Computed maximum shift of a host atom and outward shift of the neighbours, point defects in crystals that contain silicon

The data set covers 9 point defects in crystals that contain silicon. Their maximum shift of a host atom and outward shift of the neighbours are computed values, from GFN1-xTB calculations run in tblite 0.8.0.

| crystal | crystal structure | defect | max. shift of a host atom (Å) | mean outward shift of neighbours (Å) |
|---|---|---|---|---|
| SiGe | R-3m | Si-on-Ge antisite, cell of 52 atoms | 0.045 | −0.04 |
| CoSi | P2_13 | Co vacancy, cell of 31 atoms | 0.064 | −0.02 |
| SiGe3 | P3m1 | Ge vacancy (site 2 of 6), cell of 31 atoms | 0.116 | −0.11 |
| Si4Ge5Sn | Cm | Sn-on-Si antisite (site 4 of 4), cell of 30 atoms | 0.186 | 0.18 |
| Si5Ge5Sn2 | Cm | Si-on-Sn antisite (site 2 of 2), cell of 36 atoms | 0.195 | −0.18 |
| SiSn | R3m | Si vacancy (next to 1 Si and 3 Sn), cell of 31 atoms | 0.639 | −0.63 |
| SiGeSn2 | P3m1 | Sn vacancy (next to 4 Sn), cell of 31 atoms | 0.997 | −0.84 |
| Si5Sn | P-3m1 | Si vacancy (site 2 of 5), cell of 35 atoms | 1.747 | −0.46 |
| Si3Ge5Sn2 | R3m | Si vacancy (site 1 of 3), cell of 29 atoms | 1.960 | −0.55 |

Crystals with a larger outward shift of the neighbours generally have a smaller maximum shift of a host atom, although the pattern is not without exceptions. One counter-example is the Sn-on-Si antisite in Si4Ge5Sn, whose outward shift of the neighbours of 0.18 Å is larger than the −0.04 Å of the Si-on-Ge antisite in SiGe. Even so, its maximum shift of a host atom is larger, at 0.186 Å compared with 0.045 Å.

The Si vacancy in Si5Sn is a further exception: its outward shift of the neighbours of −0.46 Å is larger than the −0.63 Å of the Si vacancy in SiSn, yet its maximum shift of a host atom of 1.747 Å is larger than that of the Si vacancy in SiSn (0.639 Å). Taking only the 6 crystals that contain tin, the mean maximum shift of a host atom comes to 0.954 Å. The other crystals give a mean of 0.075 Å. The Si vacancy in Si3Ge5Sn2 has the largest maximum shift of a host atom of all entries, at 1.960 Å. At the other end is the Si-on-Ge antisite in SiGe, with 0.045 Å.